For this report, 8 crystals that contain oxygen were studied. Their band gap and volume per atom, as calculated with PBE in SIESTA 5.4.2, are shown in the table. The mean atomic mass does not come from the calculations, since it is fixed by the chemical formula. Calculations like these do not show whether all of these crystals can actually be made, and some of them exist only on paper.

| crystal | band gap (eV) | mean atomic mass (u) | volume per atom (Å³) |
|---|---|---|---|
| Ag2O (antifluorite) | 0.0 | 77 | 15.907 |
| CdPbO3 (R32) | 0.0 | 74 | 14.844 |
| Sr2SnPbO6 (P4/mmm) | 0.0 | 60 | 15.133 |
| ZrHf2SnO8 (Immm) | 2.2 | 58 | 12.942 |
| Ba2MgWO6 (Fm-3m) | 2.8 | 58 | 13.756 |
| Zn2Cd2SO3 (P4/mmm) | 0.0 | 54 | 13.640 |
| Sr2RhO4 (I4/mmm) | 0.0 | 49 | 14.110 |
| SiGeC2O8 (P1) | 4.0 | 21 | 12.245 |

On the whole, the volume per atom tends to be larger where the mean atomic mass is higher. ZrHf2SnO8 departs from this tendency: its mean atomic mass is higher than that of Sr2RhO4 (58 u against 49 u), yet its volume per atom is smaller (12.942 Å³ against 14.110 Å³). Of the crystals in the table, Ag2O has the largest volume per atom, at 15.907 Å³, and SiGeC2O8 has the smallest volume per atom, at 12.245 Å³.